The 14 crystals that contain titanium in this table are compared by elastic constant C44, longitudinal speed of sound and Poisson's ratio. The calculations used PET-OMat-S and were run in UPET 0.3.1.

```
crystal            C44 (GPa)  longitudinal speed of sound (km/s)  Poisson's ratio
TiCr2Ga5 (I4/mmm)      59.12                                4.50            0.195
TiRe2 (P6_3/mmc)       32.57                                4.81            0.407
TiCo2W (P4/mmm)        78.57                                5.09            0.379
HfTi5Ga4 (P4/m)        93.44                                5.45            0.264
TiMoC (I4_1md)         50.55                                6.34            0.377
TiCrSiC (R3m)          13.75                                6.45            0.409
TiNbRuN3 (P3m1)        72.98                                6.87            0.347
TiTaNb2N4 (P4mm)       68.71                                6.97            0.321
TiNiSi4 (R-3m)         88.76                                7.11            0.276
HfTi3AlN3 (P-3m1)     132.10                                7.25            0.228
Ti4MoCN4 (R3m)        151.41                                8.81            0.274
TiCr4C5 (R-3m)        186.41                                9.05            0.242
TiSi2C3 (I-4m2)        43.31                                9.05            0.330
Ti2Si3C5 (P3m1)        58.60                                9.36            0.286
```

Crystals with a higher elastic constant C44 tend to have a lower Poisson's ratio. Compare TiCo2W (elastic constant C44 78.57 GPa, Poisson's ratio 0.379) with Ti2Si3C5 (elastic constant C44 58.60 GPa, Poisson's ratio 0.286). The elastic constant C44 is higher for TiCo2W, but the Poisson's ratio is higher, contrary to the tendency. Among the 4 crystals that contain silicon, the elastic constant C44 averages 51.11 GPa, and among the others it averages 92.59 GPa.